Each row of the table is one of 9 crystals that contain nitrogen, with its volume per atom and formation energy as obtained from MACE-MPA-0 calculations in MACE 0.3.16.

| crystal | volume per atom (Å³) | formation energy (eV/atom) |
|---|---|---|
| Zr3N (R-3c) | 18.22 | -0.945 |
| Al5BP3N3 (Cm) | 13.89 | -0.597 |
| CdSiN2 (P-6m2) | 13.65 | 0.604 |
| ScAlInN3 (Cm) | 13.57 | -1.000 |
| YGaBN3 (P3m1) | 11.84 | -0.382 |
| Nb5N6 (P6_3/mcm) | 11.31 | -1.092 |
| Hf3VN4 (Cmmm) | 11.12 | -1.608 |
| Ti3CrMo2N6 (P-6) | 10.23 | -0.794 |
| CrMoN2 (P4/mmm) | 9.55 | -0.264 |

The values in the table do not show any clear tendency linking the volume per atom with the formation energy. A similar volume per atom does not mean a similar formation energy here. The volume per atom is 13.65 Å³ for CdSiN2 and 13.57 Å³ for ScAlInN3, while the formation energy is 0.604 eV/atom and -1.000 eV/atom.